We have now completed SevenNet-l3i5 calculations in SevenNet for 16 crystals that contain cobalt, and the table below gives the resulting formation energy and maximum zone-centre phonon frequency without LO shift for each of them.

<table>
<tr><th>crystal</th><th>formation energy (eV/atom)</th><th>max. phonon at Γ, no LO shift (cm⁻¹)</th></tr>
<tr><td>TaCo2Cu (P4/mmm)</td><td>-0.166</td><td>257</td></tr>
<tr><td>MnCoS (half-Heusler)</td><td>-0.096</td><td>243</td></tr>
<tr><td>Co6Si5Ge (Pmm2)</td><td>-0.418</td><td>401</td></tr>
<tr><td>Ti3NbCo8 (R3m)</td><td>-0.315</td><td>331</td></tr>
<tr><td>CoPt (WC type)</td><td>-0.042</td><td>239</td></tr>
<tr><td>Al2Co2Cu (I4/mmm)</td><td>-0.340</td><td>340</td></tr>
<tr><td>CoNi6Pd (R-3m)</td><td>0.106</td><td>249</td></tr>
<tr><td>TiCo6SiGe5 (P-6m2)</td><td>-0.394</td><td>417</td></tr>
<tr><td>Al4Co (R-3m)</td><td>-0.141</td><td>366</td></tr>
<tr><td>CoNi2RuB4 (Pm)</td><td>-0.260</td><td>624</td></tr>
<tr><td>MnCoNi3Pd3 (Pmm2)</td><td>-0.040</td><td>249</td></tr>
<tr><td>Zr3Co3SiGe2 (P-6)</td><td>-0.722</td><td>363</td></tr>
<tr><td>MnAlCoCu (P4mm)</td><td>-0.182</td><td>363</td></tr>
<tr><td>Co5Au4Sn3 (P3m1)</td><td>0.194</td><td>217</td></tr>
<tr><td>TaCoIrSi2 (Cmme)</td><td>-0.522</td><td>578</td></tr>
<tr><td>CoNiPt2Si8 (R3m)</td><td>-0.448</td><td>410</td></tr>
</table>

The highest maximum zone-centre phonon frequency without LO shift in the table belongs to CoNi2RuB4 (624 cm⁻¹), and the lowest to Co5Au4Sn3 (217 cm⁻¹). As the formation energy becomes higher, the maximum zone-centre phonon frequency without LO shift generally becomes lower, though a few crystals may depart from this pattern. The comparison between CoNi2RuB4 and Zr3Co3SiGe2 runs the other way. Although the formation energy of CoNi2RuB4 is higher, at -0.260 eV/atom against -0.722 eV/atom, its maximum zone-centre phonon frequency without LO shift is higher, at 624 cm⁻¹ against 363 cm⁻¹.